**Calculated change in volume per atom and distance to the site's neighbours for point defects in crystals that contain potassium**

PBE calculations in GPAW supply the change in volume per atom and distance to the site's neighbours for the 10 point defects in crystals that contain potassium of this table.

| crystal | crystal structure | defect | change in volume (%) | mean distance to neighbours (Å) |
|---|---|---|---|---|
| KS | P-62m | 16.7% Br | 3.186 | 3.0835 |
| KMgAs | Pmmn | Ag-doped, −3% biaxial strain in the (100) plane, cell of 24 atoms | -0.561 | 2.7816 |
| KNaSe | Pnma | 12.5% Cd | 1.123 | 2.9951 |
| CsK5Cl6 | C2/m | 5.56% Te | 2.561 | 3.4277 |
| CsKF2 | P4/mmm | Sr-doped, cell of 32 atoms | -0.166 | 2.4841 |
| KAs4ClO6 | P6/mmm | Si-doped, cell of 36 atoms | -0.506 | 1.6738 |
| CsK3Br4 | Im-3m | 25% Se | -0.641 | 3.5828 |
| K2NbBiO6 | Fm-3m | F-doped, cell of 30 atoms | 2.914 | 2.2063 |
| K2MnTe2 | Ibam | 25% Sb | -0.728 | 2.6681 |
| K8LiAlP4 | C2/m | 25% Ge | 4.482 | 2.5514 |

The distance to the site's neighbours does not follow the change in volume per atom in any clear way here. The 3 crystals that contain caesium have a mean distance to the site's neighbours of 3.1649 Å. The others average 2.5657 Å. At 3.5828 Å, the distance to the site's neighbours of CsK3Br4 with 25% Se is the largest in the table. That of Si-doped KAs4ClO6, at 1.6738 Å, is the smallest.